Calculated Debye temperature, band gap, density and lattice parameter b of crystals of space group Pm

For 8 crystals of space group Pm, the following table gives the Debye temperature, band gap, density and lattice parameter b. All values were calculated with PBEsol, using Quantum ESPRESSO.

```
crystal      elastic Debye temperature (K)  band gap (eV)  density (g/cm³)  b (Å)
B4PN3                              1500.85            0.7             3.32  2.706
MgBe3O4                             909.19            5.5             2.98  2.833
Al4PN3                              745.11            0.5             3.01  3.280
ScZnAlSnN4                          497.33            0.8             5.06  3.330
AlGa2InAsP3                         372.90            0.9             4.23  3.965
Hf5GeN8                             308.25            1.3             8.42  3.481
Zn3CdSeS3                           287.41            1.5             4.73  3.897
Zn4TeSe2S                           268.13            0.7             5.27  4.005
```

The highest Debye temperature in the table belongs to B4PN3, at 1500.85 K, and the lowest to Zn4TeSe2S, at 268.13 K. As a rule, though not always, the crystals whose lattice parameter b is larger are those whose Debye temperature is lower. Compare AlGa2InAsP3 with Hf5GeN8. The lattice parameter b of AlGa2InAsP3 is 3.965 Å, that of Hf5GeN8 3.481 Å, and yet the Debye temperature of AlGa2InAsP3 (372.90 K) is higher than that of Hf5GeN8 (308.25 K). Dividing the table into the 3 crystals that contain phosphorus and those that do not gives mean Debye temperature values of 872.95 K and 454.06 K respectively. It is worth remembering that PBEsol tends to give band gaps smaller than those found by measurement.